## Results for crystals with the rock-salt structure: Fermi velocity, density of states near the Fermi level, elastic constant C11 and Young's modulus

For 6 crystals with the rock-salt structure, we calculated Fermi velocity, density of states near the Fermi level, elastic constant C11 and Young's modulus with PBE as implemented in GPAW, and the results are collected below.

| crystal | mean Fermi velocity (×10⁵ m/s) | DOS within 0.2 eV of the Fermi level (states/eV per atom) | C11 (GPa) | Young's modulus (GPa) |
|---|---|---|---|---|
| TiGe | 3.5 | 0.32 | 245.82 | 72 |
| YSe | 8.1 | 0.52 | 192.46 | 81 |
| LuTe | 7.7 | 0.59 | 166.99 | 45 |
| LaSe | 6.6 | 0.63 | 171.98 | 84 |
| ScSe | 6.3 | 0.63 | 197.28 | 103 |
| TiP | 5.0 | 0.66 | 326.73 | 206 |

The Young's modulus and the density of states near the Fermi level move in the same direction for most of these crystals, with a higher Young's modulus generally meaning a higher density of states near the Fermi level. Look at TiGe and LuTe to see that the rule is not strict: TiGe has a higher Young's modulus (72 GPa against 45 GPa), but a lower density of states near the Fermi level (0.32 states/eV per atom against 0.59 states/eV per atom).

In the series ScSe 103 GPa, YSe 81 GPa, LaSe 84 GPa, only one element changes, moving down its group, but the Young's modulus does not change in one direction throughout. The Young's modulus runs from 45 GPa for LuTe up to 206 GPa for TiP.